Calculations with PET-OMAD-S, carried out in UPET, yielded the mean nearest-neighbour distance and surface energy of the 8 films with (11-20) faces that contain gallium shown in the table.

\begin{tabular}{lrrrr}
\hline
crystal & crystal structure & film & mean nearest-neighbour distance (Å) & surface energy (J/m²) \\
\hline
AlGa3Sb4(11-20) & P3m1 & 4.3 Å & 2.60 & 0.47 \\
YGa2(11-20) & P6/mmm & 6.4 Å & 2.69 & 1.24 \\
AlGaAsP(11-20) & P3m1 & 9.8 Å & 2.37 & 0.74 \\
Al2Ga2InAs5(11-20) & R3m & 4.1 Å & 2.43 & 0.57 \\
Ga2SbAs(11-20) & R3m & 4.2 Å & 2.46 & 0.47 \\
AlGa4As5(11-20) & R3m & 8.0 Å & 2.44 & 0.67 \\
Ga3AlAs4(11-20) & P3m1 & 10.0 Å & 2.43 & 0.62 \\
Al2GaP3(11-20) & P3m1 & 7.7 Å & 2.33 & 0.97 \\
\hline
\end{tabular}

The largest mean nearest-neighbour distance in the table is found for YGa2(11-20) (2.69 Å), the smallest for Al2GaP3(11-20) (2.33 Å). In the present data, the mean nearest-neighbour distance and the surface energy are not related in any evident way.